# Calculated minimum optical phonon frequency and density of crystals that contain magnesium

The table lists the minimum optical phonon frequency and density of 7 crystals that contain magnesium, calculated with PBE in SIESTA 5.4.2.

```
crystal    structure  min. optical phonon at Γ (cm⁻¹)  density (g/cm³)
LiMgAuSn       F-43m                            106.7              7.6
MgHgS2         P-4m2                             45.7              4.9
MgZn3O4         P3m1                             73.2              4.8
SrMgCuAs2       P3m1                             86.2              4.6
Mg5Hg           P2/m                             31.9              4.1
MgO         wurtzite                            199.1              2.7
MgHfP2          R-3m                            133.3              5.8
```

In this table, density and minimum optical phonon frequency show no clear relation. The highest density belongs to LiMgAuSn, at 7.6 g/cm³. The lowest belongs to MgO, at 2.7 g/cm³.